This table brings together 9 films that contain tellurium and reports their electron affinity, surface energy and band gap, which we compute with LDA in VASP.

| crystal | crystal structure | film | electron affinity (eV) | surface energy (J/m²) | band gap (eV) |
|---|---|---|---|---|---|
| CdHgTeS(11-20) | P3m1 | 4.3 Å | 3.936 | 0.2 | 1.795 |
| Na2Te(111) | antifluorite | 16.4 Å | 2.192 | 0.2 | 2.116 |
| GaAuTe2(11-20) | P3m1 | 6.6 Å | 4.933 | 0.2 | 0.348 |
| ZnCd2Hg3Te6(010) | Cm | 20.2 Å | 4.548 | 0.3 | 0.550 |
| HgCdTe2(11-20) | P3m1 | 6.8 Å | 4.062 | 0.3 | 1.396 |
| Ge5Te4S(010) | Cm | 8.1 Å | 4.295 | 0.4 | 0.544 |
| Bi2TeO2(100) | I4/mmm | 3.9 Å | 4.064 | 0.5 | 0.806 |
| MgSnTeS(11-20) | R3m | 10.1 Å | 4.144 | 0.5 | 0.544 |
| CaTe(110) | rock salt | 4.5 Å | 2.797 | 0.7 | 2.147 |

The table shows a tendency for the band gap to decrease as the electron affinity increases. ZnCd2Hg3Te6(010) and MgSnTeS(11-20) run against this trend: ZnCd2Hg3Te6(010) has the larger electron affinity (4.548 eV against 4.144 eV), yet its band gap is larger, 0.550 eV against 0.544 eV. At the top of the range in electron affinity stands GaAuTe2(11-20) with 4.933 eV. At the bottom stands Na2Te(111) with 2.192 eV.